# Point defects in crystals that contain lead: density of states near the Fermi level and distance to the site's neighbours

Here we look at 9 point defects in crystals that contain lead. Their density of states near the Fermi level and distance to the site's neighbours were calculated with PBE in VASP and are given in the table.

```
crystal    crystal structure                                                               defect  DOS within 0.4 eV of the Fermi level (states/eV per atom)  mean distance to neighbours (Å)
PdPb2                 I4/mcm                                           Pt-doped, cell of 24 atoms                                                        0.5                           3.0036
Au4PbBi                I-4m2  Sn-doped, −0.8% biaxial strain in the (001) plane, cell of 24 atoms                                                        0.3                           3.3755
CaTa2PbO6              I-42m                                                              8.33% N                                                        0.3                           1.9979
SrNb2PbO6             P4/mmm                                           In-doped, cell of 40 atoms                                                        0.3                           2.9545
SiGe2Pb                P-4m2                                                               25% Ga                                                        0.2                           2.5139
SiPb                wurtzite                                           Sb-doped, cell of 36 atoms                                                        0.2                           2.6756
Mg2Pb           antifluorite                                           Cu-doped, cell of 24 atoms                                                        0.2                           2.9070
Si5Pb                   P3m1                                           Ga-doped, cell of 24 atoms                                                        0.1                           2.3963
Ag5Pb2O6               P-31m                                                               25% As                                                        0.1                           1.9083
```

The distance to the site's neighbours spans from 1.9083 Å for Ag5Pb2O6 with 25% As to 3.3755 Å for Sn-doped Au4PbBi. Crystals with a higher density of states near the Fermi level mostly have a larger distance to the site's neighbours as well. The tendency does not hold everywhere. Compare CaTa2PbO6 with 8.33% N and Sb-doped SiPb: the density of states near the Fermi level is 0.3 states/eV per atom for CaTa2PbO6 with 8.33% N and 0.2 states/eV per atom for Sb-doped SiPb, while the distance to the site's neighbours is 1.9979 Å for CaTa2PbO6 with 8.33% N and 2.6756 Å for Sb-doped SiPb, so the distance to the site's neighbours of CaTa2PbO6 with 8.33% N is smaller.